The following 10 films that contain platinum were calculated with PBEsol in CP2K, and the table reports their surface energy, work function and density of states near the Fermi level.

| crystal | crystal structure | film | surface energy (J/m²) | work function (eV) | DOS within 0.2 eV of the Fermi level (states/eV per atom) |
|---|---|---|---|---|---|
| PtIr3(0001) | P6_3/mmc | 6.7 Å | 2.29 | 5.8 | 1.550 |
| AlPt3(101) | I4/mcm | 4.5 Å | 2.08 | 5.4 | 0.841 |
| PdPtSi(10-10) | P-62m | 22.2 Å | 1.96 | 4.9 | 0.216 |
| PtIrGe2(100) | Pmn2_1 | 9.1 Å | 1.82 | 4.9 | 0.512 |
| PtRu2(110) | C2/m | 10.4 Å | 3.30 | 4.8 | 1.358 |
| Al2CuPt(100) | P2_1 | 14.2 Å | 1.86 | 4.8 | 0.295 |
| PdPtGe2(100) | Pmn2_1 | 7.3 Å | 1.41 | 4.7 | 0.411 |
| CoPtO2(11-20) | R-3m | 8.4 Å | 2.00 | 4.6 | 0.494 |
| Al4CdPt(11-20) | R-3m | 6.4 Å | 1.20 | 4.5 | 0.478 |
| PtGe2(010) | Pnnm | 12.4 Å | 1.33 | 4.4 | 0.446 |

There is a general tendency for the surface energy to increase along with the work function, with some departures from it. A case that does not fit is the comparison of PtIrGe2(100) (work function 4.9 eV, surface energy 1.82 J/m²) with CoPtO2(11-20) (work function 4.6 eV, surface energy 2.00 J/m²), where the larger work function is accompanied by a lower surface energy. Another exception concerns AlPt3(101) and PtRu2(110). Although the work function of AlPt3(101) (5.4 eV) is larger than that of PtRu2(110) (4.8 eV), the surface energy of AlPt3(101) (2.08 J/m²) is lower than that of PtRu2(110) (3.30 J/m²). Splitting the table by whether the crystals contain germanium gives mean surface energies of 1.52 J/m² for those 3 and 2.10 J/m² for the rest.